This table contains calculated density, lattice parameter a and minimum direct gap for 6 crystals with the cubic perovskite structure. Method: PBEsol+D3(BJ). Code: GPAW 26.7.0. Mean atomic masses are derived from the formulas, not from the calculations.

```
crystal  mean atomic mass (u)  density (g/cm³)   a (Å)  minimum direct gap (eV)
KCdF3                      42             4.21  4.3500                      4.9
RbCdF3                     51             5.06  4.3735                      4.8
NaCdF3                     38             3.95  4.3253                      4.6
LaAlO3                     43             6.70  3.7557                      3.5
AlBiO3                     57             9.04  3.7368                      1.9
LaLuO3                     72             8.27  4.1727                      1.3
```

Crystals with a larger lattice parameter a tend to have a larger minimum direct gap. A deviation: RbCdF3 has lattice parameter a 4.3735 Å and minimum direct gap 4.8 eV, while KCdF3 has lattice parameter a 4.3500 Å and minimum direct gap 4.9 eV. Although the lattice parameter a of RbCdF3 is larger, its minimum direct gap is smaller. In the series NaCdF3 4.3253 Å, KCdF3 4.3500 Å, RbCdF3 4.3735 Å, only one element changes, descending its group, and the lattice parameter a rises at every step.